Crystals that contain vanadium: elastic constant C11, maximum zone-centre phonon frequency without LO shift and shear modulus

This table holds elastic constant C11, maximum zone-centre phonon frequency without LO shift and shear modulus for 15 crystals that contain vanadium, each obtained from PET-OMat-S calculations run in UPET.

| crystal | structure | C11 (GPa) | max. phonon at Γ, no LO shift (cm⁻¹) | shear modulus (GPa) |
|---|---|---|---|---|
| VRu | CsCl type | 285.0 | 95 | 68.56 |
| Li2NbVSe6 | P4/m | 65.3 | 223 | 7.99 |
| V6BiSb | P-6m2 | 158.4 | 278 | 21.81 |
| TaVFe2 | P4/mmm | 361.4 | 290 | 74.82 |
| HfV2Si | Heusler | 152.3 | 295 | 32.44 |
| V2CoNi2Si4 | P3m1 | 212.2 | 353 | 48.63 |
| V3NiSi4 | R3 | 280.4 | 442 | 78.82 |
| V2Al | P4_2/mnm | 251.2 | 451 | 64.73 |
| Sr2VMnO6 | P4/mmm | 262.4 | 617 | 79.86 |
| Ti2VCN2 | I4mm | 490.8 | 644 | 173.14 |
| VAlSiC | R3m | 245.6 | 657 | 85.20 |
| HfVWC3 | P3m1 | 508.6 | 660 | 180.63 |
| NbVCN | P3m1 | 495.8 | 694 | 130.57 |
| Ta2VC3 | P-6 | 317.9 | 762 | 89.02 |
| VMoC | I-4m2 | 469.7 | 767 | 104.80 |

Crystals with a higher shear modulus mostly have a higher elastic constant C11 as well. Compare VAlSiC with VRu: shear modulus 85.20 GPa and 68.56 GPa, elastic constant C11 245.6 GPa and 285.0 GPa. Here the higher shear modulus comes with the lower elastic constant C11. The 6 crystals that contain carbon have a mean elastic constant C11 of 421.4 GPa, the others one of 225.4 GPa. The elastic constant C11 ranges from 65.3 GPa for Li2NbVSe6 to 508.6 GPa for HfVWC3. Not all of these crystals need be possible to make. Calculations like these cannot tell, and some of the crystals exist only on paper.